**Outward shift of the neighbours and defect formation energy across point defects in crystals that contain carbon**

The table lists outward shift of the neighbours and defect formation energy for 19 point defects in crystals that contain carbon. All values were calculated with SevenNet-0 in SevenNet.

| crystal | crystal structure | defect | mean outward shift of neighbours (Å) | defect formation energy (eV) |
|---|---|---|---|---|
| SiSnC2 | P3m1 | C vacancy (site 1 of 6), cell of 35 atoms | 0.2 | -0.4 |
| Sc3AlC | Pm-3m | Al-on-C antisite, cell of 40 atoms | 0.2 | 4.6 |
| TiCrCN | R3m | C vacancy, cell of 27 atoms | 0.2 | -0.3 |
| Si5SnC6 | R3 | C vacancy (site 3 of 4), cell of 23 atoms | 0.2 | 2.6 |
| K2CaC2O6 | R-3m | K vacancy, cell of 32 atoms | 0.1 | 3.3 |
| TiSiC2 | P3m1 | Ti vacancy (site 3 of 4), cell of 47 atoms | 0.1 | 7.3 |
| Zn5TeC2 | P-62m | Zn vacancy (site 2 of 2), −2% biaxial strain in the (0001) plane, cell of 23 atoms | 0.1 | 1.3 |
| SiC | Imm2 | Si vacancy, −3% biaxial strain in the (110) plane, cell of 31 atoms | 0.1 | 7.4 |
| TiTaSi2C4 | P3m1 | Ta vacancy, cell of 31 atoms | 0.1 | 5.7 |
| Ta2VC3 | I4/mmm | C vacancy (next to 5 Ta and 1 V), cell of 29 atoms | 0.1 | 0.4 |
| TiWC2 | R-3m | W vacancy, cell of 27 atoms | 0.0 | 3.0 |
| GeC | zinc blende | C vacancy, cell of 31 atoms | 0.0 | 0.5 |
| Ta2NbC3 | I4/mmm | Nb vacancy, cell of 29 atoms | 0.0 | 3.1 |
| TaNbC | P2/m | C vacancy (next to 4 Nb and 2 Ta), cell of 23 atoms | 0.0 | 1.7 |
| Si3Ge2Sn2C3 | P3m1 | Si-on-Ge antisite (3-fold site), cell of 30 atoms | 0.0 | 0.0 |
| ZrNbCN | R3m | C-on-N antisite, cell of 28 atoms | 0.0 | 1.1 |
| TaNbCN | R3m | Ta-on-Nb antisite, cell of 28 atoms | 0.0 | -0.2 |
| ZrTiC2 | R-3m | Ti-on-Zr antisite, cell of 28 atoms | -0.1 | -0.1 |
| Si10SnC | Cm | Si vacancy (site 7 of 10), cell of 23 atoms | -0.5 | 1.5 |

No crystal here exceeds the Si vacancy in SiC in defect formation energy, at 7.4 eV. None falls below the C vacancy in SiSnC2, at -0.4 eV. The defect formation energy and the outward shift of the neighbours show no clear relation in this table. Of the crystals listed, 3 contain nitrogen. On average, their defect formation energy is 0.2 eV. For the others it is 2.6 eV. The defects carry no charge. The energies assume atoms are exchanged with the pure elements.